For 8 crystals that contain vanadium we calculated the net spin moments per atom with AM05, using SIESTA, and the results are collected in the table below. The crystal structures had been relaxed beforehand with r2SCAN. The column of mean atomic masses is derived from the formulas, not from the calculations.

```
crystal,mean atomic mass (u),net moment per atom (μB)
Hf2NbVO8 (I-4),52.40,0.167
ZrHfNbVO8 (I-4),45.13,0.167
VInO3 (R3c),42.75,0.399
VSnO4 (P-42_1m),38.94,0.167
HfV3O8 (C2/m),38.28,0.250
Zr2NbVO8 (I-4),37.86,0.167
V2O3 (R-3c),29.98,0.487
TiVO4 (I-4m2),27.13,0.161
```

Within this table, the net spin moment per atom and the mean atomic mass show no clear relation to each other.